The Young's modulus, Poisson's ratio, transverse speed of sound and heat capacity at 300 K given here for 11 crystals of three elements are calculated values (PET-OMAD-S, UPET 0.3.1).

```
crystal   structure  Young's modulus (GPa)  Poisson's ratio  transverse speed of sound (km/s)  isobaric heat capacity at 300 K (J/(K·mol of atoms))
Ca4TeSe3      Pm-3m                     74            0.232                               2.7                                                 24.60
Hf3TiN4       Pm-3m                    386            0.241                               3.6                                                 19.66
LaCu2Si2       Fmmm                    159            0.249                               3.1                                                 23.40
NaRhO2         R-3m                    171            0.270                               3.3                                                 20.07
CaPb3S4       Pm-3m                     72            0.280                               2.1                                                 24.81
Rb4Br3Cl      Pm-3m                     19            0.285                               1.5                                                 26.36
ScAsO4     I4_1/amd                    182            0.296                               4.0                                                 18.38
LiCu2Si     Heusler                    130            0.300                               2.9                                                 22.63
NbPdSi         Pnma                    211            0.316                               3.1                                                 22.88
Ni8WMo         P4/m                    251            0.322                               2.9                                                 23.46
La2PSe       P4/mmm                     60            0.351                               1.9                                                 24.74
```

The Young's modulus tends to increase with the transverse speed of sound: crystals whose transverse speed of sound is higher mostly have a higher Young's modulus. Compared with Ni8WMo, NaRhO2 has a higher transverse speed of sound (3.3 km/s against 2.9 km/s) and nevertheless a lower Young's modulus (171 GPa against 251 GPa). Of the crystals in the table, Hf3TiN4 has the highest Young's modulus (386 GPa) and Rb4Br3Cl the lowest Young's modulus (19 GPa).